### Crystals that contain iron: maximum atomic spin moment and degree of spin polarisation near the Fermi level

For 16 crystals that contain iron, the maximum atomic spin moment and degree of spin polarisation near the Fermi level shown below come from calculations with PBEsol, run in VASP. No calculation was needed for the mean atomic mass, which the formula determines.

| crystal | mean atomic mass (u) | max. spin moment of an atom (μB) | degree of spin polarisation (%) |
|---|---|---|---|
| FePdB2 (Imma) | 46 | 0.9 | 48.3 |
| Fe3Co4Pd (Pm) | 64 | 2.6 | 63.3 |
| KFeO2 (Fd-3m) | 32 | 2.4 | 50.5 |
| Fe3Co3PtW (P-4m2) | 90 | 2.3 | 29.3 |
| SrFe2SnO6 (Fm-3m) | 41 | 2.6 | 6.2 |
| FeSnPb (Ima2) | 127 | 1.9 | 27.8 |
| Fe4CoNi5 (P4/mmm) | 58 | 2.5 | 39.8 |
| FeAgO2 (R-3m) | 49 | 1.1 | 89.0 |
| Fe2CoNi2Pt3 (Pmmm) | 109 | 3.0 | 42.1 |
| Al3Fe5 (Cmmm) | 45 | 2.0 | 32.8 |
| FeCo3Cu3Mo (P-4m2) | 65 | 2.8 | 32.6 |
| FeNi6Sb (P4/mmm) | 66 | 2.9 | 49.0 |
| FeNi4 (C2/m) | 58 | 2.6 | 72.3 |
| AlFeCo3Pd3 (P-4m2) | 72 | 3.0 | 57.4 |
| FeNi2Pt (Imma) | 92 | 2.9 | 59.8 |
| V2FeSi (Heusler) | 46 | 1.9 | 7.8 |

Looking at degree of spin polarisation near the Fermi level alone, FeAgO2 leads with 89.0 %, and SrFe2SnO6 trails with 6.2 %. In this table, degree of spin polarisation near the Fermi level and maximum atomic spin moment show no clear relation to each other. With a degree of spin polarisation near the Fermi level of 48.3 % against 49.0 %, FePdB2 and FeNi6Sb are close in that respect. Their maximum atomic spin moments are not, at 0.9 μB and 2.9 μB.